Point defects in crystals that contain antimony, outward shift of the neighbours and maximum shift of a host atom from calculation

We report calculated outward shift of the neighbours and maximum shift of a host atom for 14 point defects in crystals that contain antimony. Calculations used SevenNet-0 in SevenNet 0.13.0.

| crystal | crystal structure | defect | mean outward shift of neighbours (Å) | max. shift of a host atom (Å) |
|---|---|---|---|---|
| B2SbAs | R3m | As vacancy, cell of 27 atoms | 0.32 | 0.353 |
| In4SbAs2P | P3m1 | Sb-on-As antisite (site 1 of 2), cell of 32 atoms | 0.12 | 0.146 |
| Bi2Sb4Te9 | – | Sb vacancy (site 1 of 4), sheet, cell of 29 atoms | 0.10 | 0.324 |
| Sb2Te3 | – | Te vacancy (6-fold site), sheet, cell of 34 atoms | 0.09 | 0.168 |
| Al2In4Sb3As3 | P3m1 | Sb-on-In antisite (site 1 of 4), cell of 36 atoms | 0.09 | 0.092 |
| GaInSb2 | R3m | Sb-on-In antisite, cell of 28 atoms | 0.07 | 0.128 |
| BiSbTe2S | – | S vacancy (next to 2 Bi and 4 Sb), sheet, cell of 19 atoms | 0.01 | 0.058 |
| SrCuSb | P6_3/mmc | Sr vacancy, cell of 23 atoms | 0.01 | 0.040 |
| Nb3Sb | Pm-3n | Nb vacancy, cell of 31 atoms | 0.00 | 0.043 |
| InBi2SbTe4S2 | – | Bi-on-Te antisite (site 4 of 4), sheet, cell of 20 atoms | -0.03 | 0.121 |
| Mn2CoCuSb2 | R3m | Co vacancy, cell of 23 atoms | -0.05 | 0.208 |
| AlSb | zinc blende | Al vacancy, cell of 31 atoms | -0.24 | 0.243 |
| Al3Sb2P | Imm2 | Sb vacancy, cell of 29 atoms | -0.32 | 0.677 |
| Al2SbAs | R3m | Sb vacancy, cell of 27 atoms | -0.39 | 0.703 |

Outward shift of the neighbours and maximum shift of a host atom show no systematic correlation here. Crystals that contain aluminium (4 in total) show a mean outward shift of the neighbours of -0.21 Å, compared with 0.06 Å for the others.